# A table of mean nearest-neighbour distance and density for crystals of two elements

The table below lists the mean nearest-neighbour distance and density of 16 crystals of two elements, calculated with rSCAN in VASP. You can get the mean atomic mass from the formula alone, without any calculation of the crystal.

```
crystal    structure  mean nearest-neighbour distance (Å)  density (g/cm³)  mean atomic mass (u)
AlPb          P4/mmm                                 3.23            7.809                117.09
PbSb           I-4m2                                 3.21            8.751                164.48
BaCl2       fluorite                                 3.17            3.524                 69.41
BiSb             R3m                                 3.01            7.999                165.37
InSb     zinc blende                                 2.84            5.563                118.29
TiTa            Cmmm                                 2.82           10.866                114.41
Cu3Sn           Pmmn                                 2.61            9.145                 77.34
SnSe2           Pbcn                                 2.60            5.138                 92.22
Pt2Si       P6_3/mmc                                 2.49           15.451                139.41
CrSi2         P6_222                                 2.45            5.154                 36.06
AlP         wurtzite                                 2.37            2.354                 28.98
Zr3O            R-3c                                 2.27            6.704                 72.42
TaN          WC type                                 2.23           15.015                 97.48
Sn3N4          Fd-3m                                 2.12            7.442                 58.88
TiO2        fluorite                                 2.08            4.816                 26.62
YB12           Fm-3m                                 1.80            3.475                 16.82
```

Among these crystals, YB12 has the smallest mean nearest-neighbour distance (1.80 Å) and AlPb the largest (3.23 Å). Compare the mean nearest-neighbour distance and mean atomic mass columns: a larger mean nearest-neighbour distance tends to go with a higher mean atomic mass.

One pair that goes against it is BaCl2 (mean nearest-neighbour distance 3.17 Å, mean atomic mass 69.41 u) and Pt2Si (mean nearest-neighbour distance 2.49 Å, mean atomic mass 139.41 u). BaCl2 has the larger mean nearest-neighbour distance, yet its mean atomic mass is lower. Pt2Si and CrSi2 have nearly the same mean nearest-neighbour distance (2.49 Å and 2.45 Å), but their mean atomic mass differs clearly: 139.41 u against 36.06 u.